### Maximum shift of a host atom, maximum atomic spin moment and outward shift of the neighbours of point defects in crystals that contain cobalt

For 8 point defects in crystals that contain cobalt we calculated the maximum shift of a host atom, maximum atomic spin moment and outward shift of the neighbours with PBEsol in VASP, and the results are gathered in the table below.

| crystal | crystal structure | defect | max. shift of a host atom (Å) | max. spin moment of an atom (μB) | mean outward shift of neighbours (Å) |
|---|---|---|---|---|---|
| FeCo2Si | Heusler | Fe-on-Co antisite, cell of 32 atoms | 0.02 | 2.708 | −0.01 |
| Al4Co2NiIr | Pmm2 | Co-on-Ni antisite, cell of 32 atoms | 0.02 | 0.348 | −0.02 |
| TiCoSb | half-Heusler | Ti vacancy, cell of 23 atoms | 0.02 | 0.480 | 0.02 |
| Co3O4 | Fd-3m | Co vacancy (4-fold site), cell of 27 atoms | 0.08 | 2.410 | 0.08 |
| Al2CoIr | P4/mmm | Ir-on-Al antisite, cell of 32 atoms | 0.08 | 0.516 | 0.01 |
| Li3VCo2O6 | C2/m | Li vacancy (site 2 of 2), cell of 23 atoms | 0.09 | 1.259 | 0.04 |
| Co3Si2SeS | R3m | Co-on-Si antisite (8-fold site), cell of 28 atoms | 0.22 | 1.348 | 0.03 |
| LiCo3O6 | C2/m | Co vacancy (site 1 of 2), cell of 29 atoms | 1.58 | 0.833 | 0.13 |

The maximum shift of a host atom and the outward shift of the neighbours broadly move together here, with a larger maximum shift of a host atom typically paired with a larger outward shift of the neighbours. The tendency does not hold for the Co-on-Si antisite in Co3Si2SeS and the Co vacancy in Co3O4. Although the maximum shift of a host atom of the Co-on-Si antisite in Co3Si2SeS is larger (0.22 Å against 0.08 Å), its outward shift of the neighbours is smaller than that of the Co vacancy in Co3O4 (0.03 Å against 0.08 Å). Taken as a group, the 3 crystals that contain oxygen have a mean maximum shift of a host atom of 0.58 Å, the others one of 0.07 Å.